A comparison of minimum optical phonon frequency and maximum zone-centre phonon frequency without LO shift in crystals that contain tin

Using UPET 0.3.1 with PET-OMAD-S, the minimum optical phonon frequency and maximum zone-centre phonon frequency without LO shift were calculated for 12 crystals that contain tin, and the results are collected in the table below. It should be said that the mean atomic mass is taken from the formula and not from the calculations.

```
crystal             min. optical phonon at Γ (cm⁻¹)  max. phonon at Γ, no LO shift (cm⁻¹)  mean atomic mass (u)
TaSi3SnC3 (Pmm2)                             −251.8                                  1092                 52.49
Ge2SnC2 (R3m)                                 −37.5                                  1053                 57.60
TiSnN2 (Ima2)                                  85.0                                   779                 48.65
Sn3N4 (I-43d)                                  78.2                                   699                 58.88
Si9Sn (I-4)                                   111.7                                   492                 37.15
Sn6SeS5 (P-3m1)                                31.2                                   212                 79.29
CdSn2Se2S (P3m1)                               58.7                                   197                 89.97
Ge6Sn2TeSe7 (Pm)                               51.6                                   189                 84.60
Ge3SnSe4 (Cm)                                  58.2                                   182                 81.56
InAg5SnSb (Pmm2)                               45.4                                   144                111.83
Sn8Te7S (Pmmm)                                −57.1                                   136                117.18
Na2SnPbI6 (P4/mmm)                            −85.1                                   124                113.33
```

As a rough trend, the mean atomic mass is lower for crystals whose maximum zone-centre phonon frequency without LO shift is higher. An exception is Ge2SnC2: its maximum zone-centre phonon frequency without LO shift is higher than that of Si9Sn (1053 cm⁻¹ against 492 cm⁻¹), yet its mean atomic mass is higher (57.60 u against 37.15 u). CdSn2Se2S and Ge3SnSe4 also go against the tendency. Although CdSn2Se2S has a higher maximum zone-centre phonon frequency without LO shift than Ge3SnSe4, at 197 cm⁻¹ versus 182 cm⁻¹, the mean atomic mass of CdSn2Se2S is higher, with 89.97 u against 81.56 u for Ge3SnSe4. For the crystals that contain selenium, 4 in total, the mean maximum zone-centre phonon frequency without LO shift is 195 cm⁻¹. For the rest it is 565 cm⁻¹. Of the crystals in the table, TaSi3SnC3 has the highest maximum zone-centre phonon frequency without LO shift, at 1092 cm⁻¹, and Na2SnPbI6 has the lowest maximum zone-centre phonon frequency without LO shift, at 124 cm⁻¹.

When a phonon frequency in this table is negative, it is really an imaginary frequency. This means the structure, as it is arranged here, is not stable.